Calculated minimum direct gap, ionisation energy and electron affinity of films that contain oxygen

The table lists the minimum direct gap, ionisation energy and electron affinity of 9 films that contain oxygen. All values were calculated with HSE06@PBE in GPAW 26.7.0. The structures used here come from an earlier relaxation with PBEsol.

```
crystal          crystal structure                    film  minimum direct gap (eV)  ionisation energy (eV)  electron affinity (eV)
La2O3(0001)                  P-3m1                  18.1 Å                      5.9                    6.57                   0.921
Y2O3(0001)                       –  10 Å, Y at the surface                      4.0                    4.79                   0.990
MgO(11-20)                P6_3/mmc                   7.0 Å                      4.6                    6.61                   2.017
ZnO(001)                 rock salt                   8.5 Å                      3.8                    6.54                   4.009
In2O3(0001)                   R-3c                   4.8 Å                      2.7                    6.75                   4.061
ZnWO4(001)                    P2/c                   9.8 Å                      4.9                    9.05                   4.305
Zn2GeSn2O8(100)               C2/m                  10.4 Å                      3.8                    8.61                   5.011
GeSnO4(001)                 P2_1/c                  10.2 Å                      2.6                    8.66                   6.033
SnO2(110)                   rutile                  10.1 Å                      2.2                    8.59                   6.419
```

The electron affinity ranges from 0.921 eV for La2O3(0001) to 6.419 eV for SnO2(110). Crystals with a higher ionisation energy mostly have a larger electron affinity as well. There are exceptions. ZnWO4(001) and SnO2(110) go against this tendency. The ionisation energy of ZnWO4(001) is higher, 9.05 eV against 8.59 eV. Yet its electron affinity is smaller, 4.305 eV against 6.419 eV. La2O3(0001) and ZnO(001) are close in ionisation energy (6.57 eV, 6.54 eV). They differ clearly in electron affinity (0.921 eV, 4.009 eV). The 3 crystals that contain tin have a mean electron affinity of 5.821 eV. For the others, the mean is 2.717 eV.